### Computed density and volume per atom of crystals of space group C2

Let's look at 9 crystals of space group C2. We use UPET with PET-MAD-S 1.6 to calculate their density and volume per atom, and the table sums them up. One column is not a calculated result: the mean atomic mass, which we read off the formula.

| crystal | density (g/cm³) | mean atomic mass (u) | volume per atom (Å³) |
|---|---|---|---|
| B5As2P3 | 3.968 | 30 | 12.422 |
| CdHg2Te3 | 7.463 | 149 | 33.242 |
| In5Sb2As3 | 5.610 | 104 | 30.856 |
| Na4ZrCO6 | 2.864 | 24 | 14.069 |
| Al5As2P3 | 2.924 | 38 | 21.445 |
| GeCO4 | 3.009 | 25 | 13.672 |
| Ga2Ag2SeS3 | 4.935 | 66 | 22.305 |
| Ga5As2P3 | 4.628 | 59 | 21.219 |
| ZnCdCu4Ge2Te8 | 5.921 | 100 | 28.008 |

Density and mean atomic mass tend to move together here: a higher density usually comes with a higher mean atomic mass. Not every pair follows it. B5As2P3 has a density of 3.968 g/cm³ and Al5As2P3 one of 2.924 g/cm³, but the mean atomic mass of B5As2P3 is 30 u, which is lower than the 38 u of Al5As2P3. The volume per atom settles it: 21.445 Å³ for Al5As2P3 and 12.422 Å³ for B5As2P3. Density divides the mean atomic mass by that volume, so even with heavier atoms, Al5As2P3 ends up the less dense of the two. CdHg2Te3 has the highest density in the table, 7.463 g/cm³, and Na4ZrCO6 has the lowest, 2.864 g/cm³. Look at B5As2P3 3.968 g/cm³, Al5As2P3 2.924 g/cm³, Ga5As2P3 4.628 g/cm³. Only one element changes, down a group, yet the density doesn't keep going the same way.